The surface energy and work function given below for 13 films with (11-20) faces that contain carbon were obtained from PBE calculations performed with GPAW 26.7.0.

| crystal | crystal structure | film | surface energy (J/m²) | work function (eV) |
|---|---|---|---|---|
| Nb3VC2(11-20) | P3m1 | 7.7 Å | 2.94 | 3.39 |
| HfSiC2(11-20) | P6_3mc | 5.0 Å | 1.60 | 3.66 |
| NbSiC2(11-20) | P6_3mc | 8.0 Å | 1.68 | 3.82 |
| Ge2PbC(11-20) | P-6m2 | 7.9 Å | 0.49 | 4.00 |
| ZrSiC2(11-20) | P6_3mc | 5.0 Å | 1.44 | 3.52 |
| SiC(11-20) | P3m1 | 9.3 Å | 2.52 | 4.78 |
| TaSiC2(11-20) | P6_3mc | 8.0 Å | 1.80 | 3.97 |
| TaC(11-20) | P6_3mc | 6.9 Å | 2.17 | 4.31 |
| WC(11-20) | WC type | 8.8 Å | 3.79 | 4.67 |
| ZrHfC2(11-20) | R-3m | 6.6 Å | 3.30 | 3.17 |
| Ge3C(11-20) | P-6m2 | 3.6 Å | 0.20 | 4.34 |
| TaMoCN(11-20) | P3m1 | 8.8 Å | 2.71 | 3.95 |
| GeC(11-20) | R-3m | 16.3 Å | 1.30 | 4.42 |

The work function ranges from 3.17 eV for ZrHfC2(11-20) to 4.78 eV for SiC(11-20). We find no consistent trend linking the work function to the surface energy among the entries listed.